The table lists the density of states near the Fermi level and defect formation energy of 13 point defects in crystals that contain tungsten. All values were calculated with r2SCAN+rVV10 in VASP 6.6.1.

\begin{tabular}{lrrrr}
\hline
crystal & crystal structure & defect & DOS within 0.4 eV of the Fermi level (states/eV per atom) & defect formation energy (eV) \\
\hline
TaW2MoSe8 & Pmm2 & W-on-Se antisite (site 1 of 4), cell of 24 atoms & 0.066 & 4.58 \\
NbW3Se8 & Pmm2 & Se vacancy (site 4 of 4), cell of 23 atoms & 0.173 & 2.94 \\
TaW3Te4Se4 & P3m1 & Te-on-Se antisite (site 1 of 4), cell of 36 atoms & 0.211 & 0.64 \\
TaWMo2S8 & Pmm2 & W-on-S antisite (next to 1 Mo and 2 W), cell of 24 atoms & 0.213 & 5.12 \\
TaWSe4 & P-6m2 & Ta vacancy, cell of 23 atoms & 0.267 & 4.09 \\
NbW2MoS8 & P-6m2 & S-on-W antisite, cell of 36 atoms & 0.276 & 6.39 \\
TaWSe2S2 & P3m1 & S interstitial, cell of 25 atoms & 0.280 & 1.60 \\
NbW2MoSe8 & Pmm2 & Se vacancy (next to 1 Mo and 2 W), cell of 23 atoms & 0.282 & 3.48 \\
NbW2SnS8 & P-6m2 & Sn-on-S antisite (site 1 of 4), cell of 36 atoms & 0.310 & 3.13 \\
W2Mo2Te7Se & Pm & Te vacancy (site 5 of 7), cell of 23 atoms & 0.336 & 2.85 \\
Nb2WMoSe8 & Pmm2 & W interstitial, cell of 25 atoms & 0.376 & 2.02 \\
Nb2WMoS8 & Pmm2 & Mo-on-S antisite (site 4 of 4), cell of 24 atoms & 0.432 & 3.97 \\
TaWTeS3 & P3m1 & Te-on-W antisite, cell of 24 atoms & 0.450 & 4.47 \\
\hline
\end{tabular}

Of all entries, the S-on-W antisite in NbW2MoS8 shows the highest defect formation energy, 6.39 eV. At the other end is the Te-on-Se antisite in TaW3Te4Se4, with 0.64 eV. The defect formation energy and the density of states near the Fermi level show no clear relation in this table.

All defects are taken as neutral. Defect energies refer to exchange of atoms with the pure elements.